**Crystals of space group P3m1: density of states near the Fermi level, mean nearest-neighbour distance and density**

We calculated the density of states near the Fermi level, mean nearest-neighbour distance and density of 10 crystals of space group P3m1 with PBEsol, using VASP. The results are shown in the table below. The mean atomic mass in the table comes from the formula of each crystal, not from the calculations.

```
crystal     mean atomic mass (u)  DOS within 0.2 eV of the Fermi level (states/eV per atom)  mean nearest-neighbour distance (Å)  density (g/cm³)
Si4Ge2SnC3                 41.23                                                       0.14                               2.0094              4.5
Al2BSb3                    71.68                                                       0.04                               2.4744              4.7
Ga4PN3                     43.99                                                       0.05                               1.9941              5.5
Ga3InSb3As                 95.52                                                       0.07                               2.6065              5.6
AlIn2SbN2                  67.73                                                       0.25                               2.1438              6.3
ZrHfNbSe6                  92.94                                                       0.88                               2.7445              7.0
TiVMo2N4                   43.34                                                       0.51                               2.1058              7.6
In2Ni2Ag                   90.98                                                       0.57                               2.5614              9.1
ZrHf2SiC2                  83.39                                                       0.26                               2.3523              9.6
Cu2AgAu                   107.98                                                       0.30                               2.5906             12.5
```

As a rule, crystals with a larger mean nearest-neighbour distance also have a higher mean atomic mass, though the rule does not hold in every case. One exception is given by ZrHfNbSe6 and Cu2AgAu, with values of mean nearest-neighbour distance of 2.7445 Å and 2.5906 Å and values of mean atomic mass of 92.94 u and 107.98 u. Here the crystal with the larger mean nearest-neighbour distance, ZrHfNbSe6, has the lower mean atomic mass. The crystal with the largest mean nearest-neighbour distance is ZrHfNbSe6 (2.7445 Å), and the one with the smallest mean nearest-neighbour distance is Ga4PN3 (1.9941 Å).